## Computed values of band gap and c/a ratio for crystals of space group P-3m1

The following values of band gap and c/a ratio were computed for 14 crystals of space group P-3m1. All calculations were performed with PBEsol in the unnamed code.

```
crystal   band gap (eV)   c/a
BaH2                0.0  0.84
Tl2GeF6             4.7  0.84
Na2S                1.3  0.95
Al3Pd2              0.0  1.22
Al3Pt2              0.0  1.23
PtTe2               0.0  1.24
Ca3As2              0.8  1.38
La2O3               3.8  1.55
Ta2N                0.0  1.57
Ta2C                0.0  1.59
CaMg2Bi2            0.5  1.60
CaCd2P2             0.9  1.63
In2O3               0.7  1.78
CaMn2P2             0.0  1.79
```

The 4 crystals that contain calcium have a mean c/a ratio of 1.60, whereas the mean for the others is 1.28. The band gap and the c/a ratio appear to vary independently of each other in this set.